The table gives ionisation energy, electron affinity and band gap of 8 films with (010) faces. These are calculated values, obtained with HSE06@PBE in GPAW. The crystal structures were relaxed beforehand with PBEsol.

```json
[
  {"crystal": "CaPbF4(010)", "crystal structure": "P2_1/m", "film": "3.8 Å", "ionisation energy (eV)": 8.078, "electron affinity (eV)": 1.59, "band gap (eV)": 6.5},
  {"crystal": "TaAlO4(010)", "crystal structure": "C2/c", "film": "5.0 Å", "ionisation energy (eV)": 7.993, "electron affinity (eV)": 3.15, "band gap (eV)": 4.8},
  {"crystal": "TeO2(010)", "crystal structure": "P2_12_12_1", "film": "4.9 Å", "ionisation energy (eV)": 6.719, "electron affinity (eV)": 2.22, "band gap (eV)": 4.5},
  {"crystal": "ZnSiS3(010)", "crystal structure": "Cc", "film": "5.6 Å", "ionisation energy (eV)": 7.130, "electron affinity (eV)": 4.36, "band gap (eV)": 2.8},
  {"crystal": "Al3InAs4(010)", "crystal structure": "Cm", "film": "4.1 Å", "ionisation energy (eV)": 5.899, "electron affinity (eV)": 3.45, "band gap (eV)": 2.5},
  {"crystal": "AlGa2In2P5(010)", "crystal structure": "Cm", "film": "7.9 Å", "ionisation energy (eV)": 5.851, "electron affinity (eV)": 3.80, "band gap (eV)": 2.1},
  {"crystal": "Si2CN4(010)", "crystal structure": "P2_1/m", "film": "4.1 Å", "ionisation energy (eV)": 6.415, "electron affinity (eV)": 4.41, "band gap (eV)": 2.0},
  {"crystal": "NaBiS2(010)", "crystal structure": "Fdd2", "film": "5.8 Å", "ionisation energy (eV)": 5.247, "electron affinity (eV)": 3.71, "band gap (eV)": 1.5}
]
```

Crystals with a larger band gap mostly have a higher ionisation energy as well. An exception: TeO2(010) has a larger band gap than ZnSiS3(010) (4.5 eV, 2.8 eV), but a lower ionisation energy (6.719 eV, 7.130 eV). CaPbF4(010) has the highest ionisation energy in the table, at 8.078 eV. NaBiS2(010) has the lowest, at 5.247 eV.